This table lists the minimum direct gap, surface energy, electron affinity and mean nearest-neighbour distance of 10 films with (11-20) faces. We calculate all values with PBE in VASP 6.6.1.

```
crystal            crystal structure    film  minimum direct gap (eV)  surface energy (J/m²)  electron affinity (eV)  mean nearest-neighbour distance (Å)
MgZrN2(11-20)                   R-3m   6.4 Å                    1.744                    2.2                   2.307                               2.0721
LiYNCl(11-20)                    R3m   7.0 Å                    1.900                    0.9                   1.755                               2.1883
Al4SbAs3(11-20)                  R3m   6.2 Å                    0.162                    0.7                   4.976                               2.4952
CaCN2(11-20)                    R-3m   3.7 Å                    3.458                    0.5                   1.956                               1.5019
AlInAs2(11-20)                   R3m   4.2 Å                    1.834                    0.4                   3.622                               2.4810
AlInSbP(11-20)                   R3m   6.4 Å                    0.205                    0.4                   4.752                               2.5246
CdPb3S4(11-20)                  R-3m  10.4 Å                    0.802                    0.3                   3.997                               2.6810
AgSbTe2(11-20)                  R-3m   8.7 Å                    0.548                    0.3                   3.973                               2.7857
Cd3Te2Se(11-20)                 P3m1   4.6 Å                    1.905                    0.2                   3.622                               2.7018
Zn4CdTe2S3(11-20)                R3m   4.1 Å                    2.505                    0.2                   3.265                               2.3590
```

In most cases, a crystal whose minimum direct gap is larger has a smaller electron affinity. Cd3Te2Se(11-20) and MgZrN2(11-20) run against this tendency: Cd3Te2Se(11-20) has the larger minimum direct gap (1.905 eV against 1.744 eV), yet its electron affinity is larger (3.622 eV against 2.307 eV). The mean electron affinity is 2.006 eV among the 3 crystals that contain nitrogen and 4.030 eV among the others. LiYNCl(11-20) and Cd3Te2Se(11-20) have nearly the same minimum direct gap (1.900 eV and 1.905 eV) but clearly different electron affinities (1.755 eV and 3.622 eV). The table's largest electron affinity belongs to Al4SbAs3(11-20) (4.976 eV), its smallest to LiYNCl(11-20) (1.755 eV).